For 10 crystals of four elements, the minimum direct gaps listed here come from calculations with LDA, carried out in the unnamed plane-wave code. These calculations started from structures already relaxed with r2SCAN. The mean atomic mass does not come from the calculations at all but simply from the composition in the formula.

```
crystal            minimum direct gap (eV)  mean atomic mass (u)
GaInCu2O4 (C2/m)                     0.741                    47
Ba2TaBiO6 (Amm2)                     1.002                    76
Ti2SiGeO8 (Immm)                     1.083                    27
ZnSnPbSe4 (I-4)                      1.117                   101
TaPb2BiO6 (Amm2)                     1.906                    90
ZrTi2Pb3O9 (Cmmm)                    2.079                    64
TaSn2BiO6 (Amm2)                     2.315                    72
ZrHf2Pb3O9 (Cmmm)                    2.371                    81
ZrSn2Pb3O9 (Cmmm)                    2.600                    73
Sr2TaBiO6 (Amm2)                     3.478                    66
```

Of all the crystals listed, Sr2TaBiO6 has the largest minimum direct gap, namely 3.478 eV, and GaInCu2O4 the smallest, namely 0.741 eV. Knowing the minimum direct gap of a crystal here says little about its mean atomic mass, as the two do not follow each other in any clear way.